Log entry, films with (100) faces: ionisation energy and band gap

Below are calculated ionisation energy and band gap for 8 films with (100) faces. The method throughout is LAK, and the code is VASP. Keep in mind that the geometries were taken from a PBE relaxation done beforehand.

<table>
<tr><th>crystal</th><th>crystal structure</th><th>film</th><th>ionisation energy (eV)</th><th>band gap (eV)</th></tr>
<tr><td>SiGeO4(100)</td><td>C2</td><td>4.2 Å</td><td>8.6</td><td>4.9</td></tr>
<tr><td>Zn3Cd2TeSe4(100)</td><td>Imm2</td><td>6.3 Å</td><td>5.7</td><td>2.0</td></tr>
<tr><td>In5Sb3As2(100)</td><td>I-4m2</td><td>9.2 Å</td><td>4.8</td><td>0.9</td></tr>
<tr><td>CaPbO2(100)</td><td>Pmma</td><td>7.4 Å</td><td>3.4</td><td>1.9</td></tr>
<tr><td>GeO2(100)</td><td>rutile</td><td>9.0 Å</td><td>9.0</td><td>2.8</td></tr>
<tr><td>NbVO5(100)</td><td>Pmn2_1</td><td>5.6 Å</td><td>7.7</td><td>2.7</td></tr>
<tr><td>TiSnPb2O6(100)</td><td>I4/m</td><td>8.5 Å</td><td>6.1</td><td>2.2</td></tr>
<tr><td>Al3PN2(100)</td><td>Imm2</td><td>10.0 Å</td><td>5.7</td><td>2.4</td></tr>
</table>

The band gap and the ionisation energy mostly rise together here, with a few crystals out of step. Take SiGeO4(100) (band gap 4.9 eV, ionisation energy 8.6 eV) and GeO2(100) (band gap 2.8 eV, ionisation energy 9.0 eV). The first has the larger band gap, but its ionisation energy is lower, which goes against the trend. The largest band gap belongs to SiGeO4(100), with 4.9 eV, and the smallest band gap to In5Sb3As2(100), with 0.9 eV.